## Computed density of states near the Fermi level, work function and mean nearest-neighbour distance in films with (10-11) faces that contain oxygen

The following table gives the density of states near the Fermi level, work function and mean nearest-neighbour distance of 11 films with (10-11) faces that contain oxygen. Every value in it was calculated with r2SCAN in the unnamed plane-wave code.

```
crystal,crystal structure,film,DOS within 0.2 eV of the Fermi level (states/eV per atom),work function (eV),mean nearest-neighbour distance (Å)
Zr3O2(10-11),–,"12 Å, Zr at the surface",0.5,2.913,2.191
Mn2ZnO6(10-11),P-31m,11.9 Å,0.3,6.913,1.800
Ti8Ni2O5(10-11),–,"11 Å, Ni at the surface",0.6,4.237,2.051
Mo10S2O13(10-11),–,"10 Å, S at the surface",0.3,5.493,2.055
Zr13Hf2O10(10-11),–,"12 Å, Hf at the surface",0.5,3.071,2.184
Mo2O3(10-11),R-3c,9.7 Å,0.3,3.938,1.994
Ti6NO(10-11),P-31c,8.0 Å,0.9,3.222,2.040
Zr13Sn2O10(10-11),–,"12 Å, Sn at the surface",0.3,3.688,2.179
Ti2O(10-11),CdI2 type,11.4 Å,0.5,3.483,2.092
ZrO(10-11),P-62m,10.4 Å,0.2,3.136,2.134
Ti8Co2O5(10-11),–,"11 Å, Co at the surface",0.4,4.228,2.045
```

The work function ranges from 2.913 eV for Zr3O2(10-11) up to 6.913 eV for Mn2ZnO6(10-11). If I compare two crystals from the table, the one with the larger mean nearest-neighbour distance more often than not has the smaller work function. I would point to Mo10S2O13(10-11) and Mo2O3(10-11) as a case that goes against this. Although Mo10S2O13(10-11) has the larger mean nearest-neighbour distance (2.055 Å, compared with 1.994 Å), its work function (5.493 eV) is larger than that of Mo2O3(10-11) (3.938 eV). With 2.055 Å and 2.040 Å, Mo10S2O13(10-11) and Ti6NO(10-11) are almost equal in mean nearest-neighbour distance. Their work function, however, is 5.493 eV and 3.222 eV.